The following table gives the calculated density, volume per atom, minimum optical phonon frequency and maximum zone-centre phonon frequency without LO shift for each of 7 crystals of space group P4mm. All values were obtained with PET-MAD-S 1.6 in UPET.

| crystal | density (g/cm³) | volume per atom (Å³) | min. optical phonon at Γ (cm⁻¹) | max. phonon at Γ, no LO shift (cm⁻¹) |
|---|---|---|---|---|
| LaYPt4Ge4 | 11.4 | 19.0 | 31.64 | 240.80 |
| LaYPt4Si4 | 10.5 | 17.7 | 60.71 | 367.85 |
| LaYPt4Sn4 | 11.1 | 22.2 | -37.47 | 216.33 |
| W3MoS12 | 3.8 | 28.2 | -90.49 | 534.62 |
| SnPbI2F2 | 6.4 | 26.5 | -87.97 | 263.12 |
| PbZrO3 | 7.9 | 14.6 | -61.49 | 553.95 |
| Mg3Pb3Se4S2 | 6.0 | 24.7 | -126.40 | 352.83 |

A larger volume per atom is generally accompanied by a lower minimum optical phonon frequency in this table. One exception is LaYPt4Ge4. Its volume per atom of 19.0 Å³ exceeds the 14.6 Å³ of PbZrO3, while its minimum optical phonon frequency, at 31.64 cm⁻¹, is higher than that of PbZrO3, at -61.49 cm⁻¹. The volume per atom ranges from 14.6 Å³ for PbZrO3 to 28.2 Å³ for W3MoS12. Consider the series LaYPt4Si4 17.7 Å³, LaYPt4Ge4 19.0 Å³, LaYPt4Sn4 22.2 Å³. Only one element is exchanged, moving down a group, and the volume per atom increases with every step. Where the table lists a negative phonon frequency, the frequency is in fact imaginary. We conclude that the structure, as given, is not stable.